## Defect formation energy, maximum shift of a host atom and density of states near the Fermi level for a set of oxygen interstitials in crystals that contain germanium

Table 1 lists the defect formation energy, maximum shift of a host atom and density of states near the Fermi level of 6 oxygen interstitials in crystals that contain germanium, calculated at the r2SCAN level with the unnamed code.

| crystal | crystal structure | defect | defect formation energy (eV) | max. shift of a host atom (Å) | DOS within 0.4 eV of the Fermi level (states/eV per atom) |
|---|---|---|---|---|---|
| Co9Ge4B2 | I-42m | O interstitial, cell of 31 atoms | 0.65 | 0.32 | 0.49 |
| TiGe2 | Fddd | O interstitial, cell of 37 atoms | −0.78 | 0.35 | 0.37 |
| TiNbGe4 | F222 | O interstitial, cell of 37 atoms | −0.27 | 0.37 | 0.35 |
| SiGeSn2 | P3m1 | O interstitial, cell of 33 atoms | −2.31 | 0.56 | 0.10 |
| Si4GeC | P3m1 | O interstitial, cell of 25 atoms | −3.03 | 0.43 | 0.07 |
| Si3Ge6Sn | R3m | O interstitial, cell of 31 atoms | −2.31 | 0.44 | 0.04 |

At 0.65 eV, the defect formation energy of the O interstitial in Co9Ge4B2 is the highest in the table. That of the O interstitial in Si4GeC, −3.03 eV, is the lowest. Across the table, density of states near the Fermi level and defect formation energy broadly rise together.

Exceptions do occur. The O interstitial in TiGe2 has a higher density of states near the Fermi level than the O interstitial in TiNbGe4 (0.37 states/eV per atom against 0.35 states/eV per atom), yet its defect formation energy is lower (−0.78 eV against −0.27 eV). The 3 crystals that contain silicon have a mean defect formation energy of −2.55 eV, compared with −0.13 eV for the rest.

Only neutral defects are treated, and their energies correspond to atoms exchanged with the pure elements.